**Calculated width of the top valence band, volume per atom, band gap and shortest interatomic distance for crystals that contain bromine**

The width of the top valence band, volume per atom, band gap and shortest interatomic distance given below for 8 crystals that contain bromine come from calculations with r2SCAN in the unnamed code.

| crystal | structure | top valence band width (eV) | volume per atom (Å³) | band gap (eV) | shortest distance (Å) |
|---|---|---|---|---|---|
| CsGeBr3 | cubic perovskite | 2.6 | 34.08 | 0.71 | 2.77 |
| HgBr2 | rutile | 0.7 | 32.77 | 1.23 | 2.73 |
| AgBr | rock salt | 2.2 | 24.19 | 1.29 | 2.89 |
| TlCdBr3 | cubic perovskite | 0.7 | 32.60 | 1.52 | 2.73 |
| Cs2AgBiBr6 | Fm-3m | 1.2 | 36.49 | 1.67 | 2.81 |
| CaHBr | P4/nmm | 1.0 | 20.18 | 4.63 | 2.31 |
| CsLiBr2 | P4/nmm | 0.6 | 33.44 | 4.97 | 2.49 |
| KBr | rock salt | 0.5 | 36.07 | 5.07 | 3.30 |

The band gap tends to run against the width of the top valence band, being smaller for most crystals whose width of the top valence band is larger. Cs2AgBiBr6 and HgBr2 run against this tendency. Although the width of the top valence band of Cs2AgBiBr6 is larger, 1.2 eV as against 0.7 eV, its band gap (1.67 eV) is larger than that of HgBr2 (1.23 eV). The band gap is largest for KBr (5.07 eV) and smallest for CsGeBr3 (0.71 eV).